Crystals that contain sodium: band gap and mean nearest-neighbour distance

This page collects calculated values of band gap and mean nearest-neighbour distance for 15 crystals that contain sodium. All calculations were carried out in GPAW with MS2.

```
crystal            band gap (eV)  mean nearest-neighbour distance (Å)
NaLi3H4 (Pm-3m)              4.0                                2.121
Na3LiH4 (Pm-3m)              4.0                                2.308
Na3LiCl4 (P-43m)             5.7                                2.491
Na3LiBr4 (P-43m)             5.0                                2.657
NaLi2P (Heusler)             1.9                                2.682
NaBeSb (P6_3/mmc)            1.2                                2.701
Na2LiInP2 (P-4m2)            1.0                                2.710
NaLi2As (Heusler)            1.5                                2.759
NaBeBi (P6_3/mmc)            1.0                                2.767
Na4H3I (Pm-3m)               3.4                                2.815
Na3BrCl2 (P-6m2)             4.7                                2.848
Na3LiI4 (P-43m)              4.6                                2.893
NaLi2Sb (Heusler)            1.0                                2.932
Na4HI3 (Pm-3m)               3.6                                3.134
NaI (rock salt)              4.5                                3.226
```

Comparing the mean nearest-neighbour distance with the band gap across the table reveals no consistent pattern. Of all entries, NaI shows the largest mean nearest-neighbour distance (3.226 Å). At the other end stands NaLi3H4, with 2.121 Å. The series NaLi2P 2.682 Å, NaLi2As 2.759 Å, NaLi2Sb 2.932 Å shows the mean nearest-neighbour distance increasing steadily as one element moves down its group. Although their mean nearest-neighbour distances are almost equal, at 2.657 Å and 2.682 Å, Na3LiBr4 and NaLi2P differ markedly in band gap: 5.0 eV against 1.9 eV.